**Computed volume per atom and maximum atomic spin moment for crystals that contain cobalt**

The table below lists the volume per atom and maximum atomic spin moment of 18 crystals that contain cobalt, all calculated with r2SCAN in VASP.

```
crystal         structure  volume per atom (Å³)  max. spin moment of an atom (μB)
MnCo2Sn           Heusler                  13.2                             3.458
CoPt2RuSi4             Pm                  13.8                             0.267
Cs2ScCoBr6          P-3m1                  32.0                             1.964
NbCo2Pt           Heusler                  13.9                             1.824
CoNi2Pd3             Amm2                  13.2                             2.226
AlFe2Co4Ge         P4/nmm                  11.4                             3.022
MnFe2CoNi6Pd6        I4mm                  12.7                             3.859
MnCrCo2Ge2          P-3m1                  12.7                             3.567
Fe3CoNiPt            P4mm                  12.3                             3.191
ZrFeCo               Imma                  14.4                             2.514
Al3Co4             I4/mmm                  12.1                             1.585
AlCo3          Cu3Au type                  11.5                             1.589
CoCu2Sn           Heusler                  13.7                             1.505
Fe2CoSi             F-43m                  10.8                             2.780
HfAlCo2            P4/mmm                  13.6                             0.841
CoNi2           CdI2 type                  10.6                             1.914
CoCu2Ag            P6/mmm                  15.9                             2.010
CoRu4Mo3               C2                  14.3                             1.653
```

The volume per atom ranges from 10.6 Å³ for CoNi2 up to 32.0 Å³ for Cs2ScCoBr6. This set of crystals reveals no clear connection between the maximum atomic spin moment and the volume per atom.